The following table summarises the elastic constant C13 and density of states near the Fermi level obtained so far for 7 crystals that contain ruthenium. Every value comes from a calculation with PBEsol, run in VASP 6.6.1.

| crystal | structure | C13 (GPa) | DOS within 0.2 eV of the Fermi level (states/eV per atom) |
|---|---|---|---|
| TiTa3Ru2 | P4/mmm | 183.38 | 0.698 |
| TiRuCN | P4/mmm | 208.94 | 0.845 |
| Ni2RuSi6 | P-3m1 | 112.32 | 0.258 |
| NiRu2Si6 | I4/mmm | 170.46 | 0.445 |
| Al2NiAgRu | I4mm | 126.40 | 0.382 |
| PtRu5 | P-6m2 | 200.57 | 0.906 |
| LaRu2Si2 | I4/mmm | 79.79 | 0.440 |

The elastic constant C13 ranges from 79.79 GPa for LaRu2Si2 up to 208.94 GPa for TiRuCN. As the density of states near the Fermi level becomes higher, the elastic constant C13 generally becomes higher as well, though a few crystals may depart from this pattern. Against this trend, PtRu5 combines a higher density of states near the Fermi level than TiRuCN (0.906 states/eV per atom versus 0.845 states/eV per atom) with an elastic constant C13 that is lower (200.57 GPa versus 208.94 GPa). Although the density of states near the Fermi level of NiRu2Si6 (0.445 states/eV per atom) is very close to that of LaRu2Si2 (0.440 states/eV per atom), the two differ clearly in elastic constant C13, with 170.46 GPa against 79.79 GPa. The 3 crystals that contain silicon have a mean elastic constant C13 of 120.86 GPa, against 179.82 GPa for the remaining ones.